Below are 10 tellurium vacancies in crystals that contain tellurium. For each, maximum shift of a host atom, outward shift of the neighbours and gap between filled and empty levels were computed with rev-vdW-DF2 in VASP.

| crystal | crystal structure | defect | max. shift of a host atom (Å) | mean outward shift of neighbours (Å) | gap between filled and empty levels (eV) |
|---|---|---|---|---|---|
| Mo4Te5S3 | Pm | Te vacancy (site 1 of 5), cell of 23 atoms | 0.062 | -0.054 | 0.000 |
| YGe2SbTe5 | P3m1 | Te vacancy (next to 3 Ge and 3 Sb), cell of 35 atoms | 0.315 | -0.067 | 0.213 |
| WMo3Te4Se4 | Pm | Te vacancy (site 2 of 4), cell of 23 atoms | 0.098 | -0.081 | 0.068 |
| ScGe2SbTe5 | P3m1 | Te vacancy (next to 6 Ge), cell of 35 atoms | 0.183 | -0.103 | 0.336 |
| WMoTeSe3 | P3m1 | Te vacancy, cell of 23 atoms | 0.163 | -0.127 | 0.514 |
| GeBiSb3Te7 | P3m1 | Te vacancy (site 2 of 7), cell of 35 atoms | 0.158 | -0.154 | 0.194 |
| Ge2SbAsTe5 | P3m1 | Te vacancy (next to 3 Sb), cell of 35 atoms | 0.186 | -0.165 | 0.000 |
| W2Te3Se | P3m1 | Te vacancy (site 3 of 3), cell of 23 atoms | 0.239 | -0.189 | 0.293 |
| Y2Ge2Te5 | P-3m1 | Te vacancy (next to 3 Ge and 3 Y), cell of 35 atoms | 0.597 | -0.234 | 0.697 |
| Te | P3_221 | Te vacancy, cell of 26 atoms | 0.414 | -0.394 | 0.000 |

Sort the rows by outward shift of the neighbours, and the maximum shift of a host atom mostly falls. The Te vacancy in YGe2SbTe5 breaks the tendency. With -0.067 Å, its outward shift of the neighbours is larger than the -0.154 Å of the Te vacancy in GeBiSb3Te7. Its maximum shift of a host atom of 0.315 Å is larger than the 0.158 Å of the Te vacancy in GeBiSb3Te7. No crystal in the table exceeds the Te vacancy in Mo4Te5S3 in outward shift of the neighbours, at -0.054 Å. None falls below the Te vacancy in Te, at -0.394 Å.